**Calculated Fermi velocity and maximum zone-centre phonon frequency without LO shift for crystals that contain indium**

We calculated the Fermi velocity and maximum zone-centre phonon frequency without LO shift for 14 crystals that contain indium, using PBEsol in VASP 6.6.1, and collected the results in the table that follows.

\begin{tabular}{lrrr}
\hline
crystal & structure & mean Fermi velocity (×10⁵ m/s) & max. phonon at Γ, no LO shift (cm⁻¹) \\
\hline
HfInFeCo & F-43m & 2.277 & 230.98 \\
InIr & CsCl type & 3.179 & 163.20 \\
GaInSbP & R3m & 3.884 & 330.14 \\
BaInPt & P-6m2 & 4.486 & 161.68 \\
ScInAg2 & Heusler & 6.204 & 200.58 \\
SrIn2Ag & P4/mmm & 6.878 & 136.70 \\
LuInPd2 & Heusler & 7.384 & 140.66 \\
InAg2Sb & P-6m2 & 9.393 & 188.69 \\
ZnAlIn & P4mm & 9.698 & 271.93 \\
InPt & CsCl type & 9.820 & 129.06 \\
AlIn3 & P4/mmm & 10.262 & 191.21 \\
Li2InSb & P4/mmm & 10.337 & 284.34 \\
LiIn2Pd & Heusler & 10.463 & 313.96 \\
InCuAg & I4mm & 11.831 & 164.12 \\
\hline
\end{tabular}

Sorting by maximum zone-centre phonon frequency without LO shift leaves the Fermi velocities scattered, so for this set there is no clear link between them. For BaInPt and InCuAg the maximum zone-centre phonon frequency without LO shift barely differs (161.68 cm⁻¹, 164.12 cm⁻¹), whereas the Fermi velocity clearly does (4.486 ×10⁵ m/s, 11.831 ×10⁵ m/s). InCuAg comes out with the highest Fermi velocity in the table, 11.831 ×10⁵ m/s, while HfInFeCo has the lowest, 2.277 ×10⁵ m/s.